For 10 crystals that contain antimony, the table gives the bulk modulus and density obtained from PBEsol calculations in Quantum ESPRESSO.

```
crystal,structure,bulk modulus (GPa),density (g/cm³)
Ir2Sb,antifluorite,220.8,15.543
VRuSb,half-Heusler,179.2,8.530
NbVFe2Sb2,P-4m2,180.1,8.437
In2SbAs,P-4m2,48.8,5.654
Ga2InSbAs2,I-4m2,58.1,5.511
AlSb,rock salt,68.0,5.354
AlIn2Sb3,P3m1,46.5,5.280
NaSbO3,R-3,77.5,4.828
AlBSbAs,R3m,51.9,4.744
KMnSb,P4/nmm,26.8,4.374
```

Of all entries, Ir2Sb shows the highest density and KMnSb the lowest, with 15.543 g/cm³ and 4.374 g/cm³ respectively. Where the density is higher, the bulk modulus is usually higher too. The tendency does not hold for In2SbAs and NaSbO3. Of the two, In2SbAs has the higher density (5.654 g/cm³ against 4.828 g/cm³), while its bulk modulus is lower: 48.8 GPa against 77.5 GPa. Also at odds with the tendency are AlIn2Sb3 and AlBSbAs. With 5.280 g/cm³ against 4.744 g/cm³, AlIn2Sb3 has the higher density, while its bulk modulus is lower (46.5 GPa compared with 51.9 GPa for AlBSbAs).